### Data set of crystals that contain carbon: minimum direct gap and minimum optical phonon frequency

The minimum direct gap and minimum optical phonon frequency listed here for 7 crystals that contain carbon are calculated values. We obtained them with optB88-vdW in SIESTA. The mean atomic mass is included for reference. It follows from the formula and involves no calculation of the crystal.

<table>
<tr><th>crystal</th><th>structure</th><th>minimum direct gap (eV)</th><th>min. optical phonon at Γ (cm⁻¹)</th><th>mean atomic mass (u)</th></tr>
<tr><td>BaC2</td><td>C2/m</td><td>2.20</td><td>43.4</td><td>54</td></tr>
<tr><td>SnCN2</td><td>R-3m</td><td>1.72</td><td>84.6</td><td>40</td></tr>
<tr><td>CaCN2</td><td>R-3m</td><td>4.26</td><td>256.2</td><td>20</td></tr>
<tr><td>SrCN2</td><td>R-3m</td><td>4.21</td><td>213.6</td><td>32</td></tr>
<tr><td>SiSnC2</td><td>R3m</td><td>2.24</td><td>170.8</td><td>43</td></tr>
<tr><td>TiSiC2</td><td>R3m</td><td>1.39</td><td>167.4</td><td>25</td></tr>
<tr><td>CaC2</td><td>C2/m</td><td>2.69</td><td>88.1</td><td>21</td></tr>
</table>

The minimum optical phonon frequency ranges from 43.4 cm⁻¹ for BaC2 to 256.2 cm⁻¹ for CaCN2. Across the table, a larger minimum direct gap tends to go with a higher minimum optical phonon frequency.

BaC2 and TiSiC2 are an example where the tendency fails: the minimum direct gap of BaC2 is larger (2.20 eV against 1.39 eV), and still its minimum optical phonon frequency, 43.4 cm⁻¹, is lower than the 167.4 cm⁻¹ found for TiSiC2. Of the crystals in the table, 3 contain nitrogen. Their minimum optical phonon frequency averages 184.8 cm⁻¹, while the other crystals average 117.4 cm⁻¹. The minimum direct gap is almost the same for BaC2 (2.20 eV) and SiSnC2 (2.24 eV), yet the minimum optical phonon frequency differs clearly, 43.4 cm⁻¹ against 170.8 cm⁻¹.